## Band gap and electron affinity of films that contain gold

The table lists band gap and electron affinity for 7 films that contain gold, calculated with r2SCAN in VASP. The crystal structures were relaxed beforehand with PBEsol.

```
crystal          crystal structure                     film  band gap (eV)  electron affinity (eV)
AuSe(010)                     C2/m                    7.5 Å           0.00                    5.04
AgAuSe2(010)                     –   8 Å, Ag at the surface           0.28                    4.28
YAuPb(110)            half-Heusler                    4.8 Å           0.42                    3.41
Au2S3(010)                    Fdd2                   10.6 Å           0.45                    4.91
K3AuGe4(100)                  Pmmn                    6.6 Å           1.06                    1.81
Cs2AgAuCl4(001)                  –  11 Å, Au at the surface           1.98                    3.34
RbAuS(100)                    Cmcm                   16.5 Å           2.27                    2.04
```

AuSe(010) has the largest electron affinity in the table, 5.04 eV, and K3AuGe4(100) the smallest, 1.81 eV. Crystals with a larger band gap mostly have a smaller electron affinity. Compare Au2S3(010) and AgAuSe2(010): the band gap is larger for Au2S3(010) (0.45 eV, against 0.28 eV), but the electron affinity is larger (4.91 eV, against 4.28 eV).